# Table of calculated density of states near the Fermi level, maximum shift of a host atom and defect formation energy for point defects in crystals that contain molybdenum

For 12 point defects in crystals that contain molybdenum, the density of states near the Fermi level, maximum shift of a host atom and defect formation energy given in the table were obtained from PBE calculations performed with VASP.

```json
[
  {"crystal": "Ti3Al2MoN2", "crystal structure": "P3m1", "defect": "Mo vacancy, cell of 31 atoms", "DOS within 0.4 eV of the Fermi level (states/eV per atom)": 0.50, "max. shift of a host atom (Å)": 0.074, "defect formation energy (eV)": 1.163},
  {"crystal": "MoSiGe", "crystal structure": "I4mm", "defect": "C interstitial, cell of 28 atoms", "DOS within 0.4 eV of the Fermi level (states/eV per atom)": 0.24, "max. shift of a host atom (Å)": 0.200, "defect formation energy (eV)": 3.749},
  {"crystal": "WMo3N4", "crystal structure": "P-6m2", "defect": "H interstitial, cell of 33 atoms", "DOS within 0.4 eV of the Fermi level (states/eV per atom)": 0.40, "max. shift of a host atom (Å)": 0.088, "defect formation energy (eV)": 1.714},
  {"crystal": "TiMoN2", "crystal structure": "P-6m2", "defect": "O interstitial, cell of 37 atoms", "DOS within 0.4 eV of the Fermi level (states/eV per atom)": 0.34, "max. shift of a host atom (Å)": 0.560, "defect formation energy (eV)": 2.853},
  {"crystal": "TiMoC", "crystal structure": "P3m1", "defect": "Mo interstitial, cell of 28 atoms", "DOS within 0.4 eV of the Fermi level (states/eV per atom)": 0.47, "max. shift of a host atom (Å)": 0.305, "defect formation energy (eV)": 5.666},
  {"crystal": "HfMoN2", "crystal structure": "P-6m2", "defect": "N interstitial, cell of 37 atoms", "DOS within 0.4 eV of the Fermi level (states/eV per atom)": 0.23, "max. shift of a host atom (Å)": 0.150, "defect formation energy (eV)": 3.358},
  {"crystal": "Zr2Rh3Mo", "crystal structure": "R-3m", "defect": "Rh vacancy, cell of 23 atoms", "DOS within 0.4 eV of the Fermi level (states/eV per atom)": 1.01, "max. shift of a host atom (Å)": 0.122, "defect formation energy (eV)": 2.783},
  {"crystal": "W2MoSi4Ge2", "crystal structure": "Cm", "defect": "N interstitial, cell of 28 atoms", "DOS within 0.4 eV of the Fermi level (states/eV per atom)": 0.21, "max. shift of a host atom (Å)": 0.191, "defect formation energy (eV)": 2.590},
  {"crystal": "TaPt4MoSi6", "crystal structure": "Pm", "defect": "Mo-on-Pt antisite (site 2 of 4), cell of 24 atoms", "DOS within 0.4 eV of the Fermi level (states/eV per atom)": 0.41, "max. shift of a host atom (Å)": 0.116, "defect formation energy (eV)": 2.102},
  {"crystal": "W3MoB8", "crystal structure": "P3m1", "defect": "N interstitial, cell of 49 atoms", "DOS within 0.4 eV of the Fermi level (states/eV per atom)": 0.27, "max. shift of a host atom (Å)": 0.353, "defect formation energy (eV)": 3.408},
  {"crystal": "MoP", "crystal structure": "WC type", "defect": "P-on-Mo antisite, cell of 36 atoms", "DOS within 0.4 eV of the Fermi level (states/eV per atom)": 0.43, "max. shift of a host atom (Å)": 0.071, "defect formation energy (eV)": 2.184},
  {"crystal": "Rh3Mo", "crystal structure": "P6_3/mmc", "defect": "Mo vacancy, cell of 23 atoms", "DOS within 0.4 eV of the Fermi level (states/eV per atom)": 0.90, "max. shift of a host atom (Å)": 0.044, "defect formation energy (eV)": 2.501}
]
```

Of all entries, the O interstitial in TiMoN2 shows the largest maximum shift of a host atom, 0.560 Å, and the Mo vacancy in Rh3Mo the smallest, 0.044 Å. Across the table, the defect formation energy generally follows the maximum shift of a host atom: where the maximum shift of a host atom is larger, the defect formation energy is usually higher too.

For the H interstitial in WMo3N4 and the Mo vacancy in Rh3Mo the tendency does not hold. With 0.088 Å, the maximum shift of a host atom of the H interstitial in WMo3N4 is larger than the 0.044 Å of the Mo vacancy in Rh3Mo, yet its defect formation energy, 1.714 eV, is lower than 2.501 eV. For the 3 crystals that contain titanium, the mean maximum shift of a host atom amounts to 0.313 Å, whereas the other crystals have a mean of 0.148 Å.

Defect energies are for neutral defects and for atoms exchanged with the pure elements.